Calculated density and volume per atom of crystals that contain hydrogen

For 15 crystals that contain hydrogen, the density and volume per atom were calculated with BLYP using SIESTA 5.4.2. The results are given below. Unlike the other columns, the mean atomic mass follows directly from the formula.

| crystal | structure | density (g/cm³) | volume per atom (Å³) | mean atomic mass (u) |
|---|---|---|---|---|
| NiH | rock salt | 7.32 | 6.8 | 30 |
| Mg2FeH6 | Fm-3m | 2.71 | 7.5 | 12 |
| HfV2H4 | I4_1/a | 7.91 | 8.5 | 41 |
| ZrHfV4H8 | I-4 | 6.62 | 8.6 | 34 |
| ZrV2H4 | I4_1/a | 5.36 | 8.7 | 28 |
| Li2AgH3 | C2/m | 3.66 | 9.4 | 21 |
| InCuH2O2 | P-4m2 | 4.94 | 11.9 | 35 |
| AuHO | Fddd | 9.79 | 12.1 | 71 |
| InHO | Fddd | 5.61 | 13.0 | 44 |
| TiHClO | Pmm2 | 3.02 | 13.8 | 25 |
| ZrHClO | Pmm2 | 3.93 | 15.2 | 36 |
| HfHClO | Pmm2 | 6.22 | 15.4 | 58 |
| SnHClO | Pmm2 | 3.68 | 19.3 | 43 |
| Cs4HI2F | Cmmm | 3.79 | 44.2 | 101 |
| Cs2HI | P4/mbm | 3.59 | 45.5 | 98 |

Of the crystals listed, Cs2HI has the largest volume per atom (45.5 Å³) and NiH the smallest volume per atom (6.8 Å³). The volume per atom and the mean atomic mass generally rise together across the table. The tendency does not hold for TiHClO and HfV2H4. Although TiHClO has the larger volume per atom, 13.8 Å³ compared with 8.5 Å³, its mean atomic mass of 25 u is lower than the 41 u of HfV2H4. The tendency also fails for Li2AgH3 relative to NiH. With a larger volume per atom of 9.4 Å³ compared with 6.8 Å³, Li2AgH3 nevertheless shows a lower mean atomic mass, 21 u against 30 u. InCuH2O2 and AuHO match closely in volume per atom (11.9 Å³, 12.1 Å³) but not in mean atomic mass (35 u, 71 u).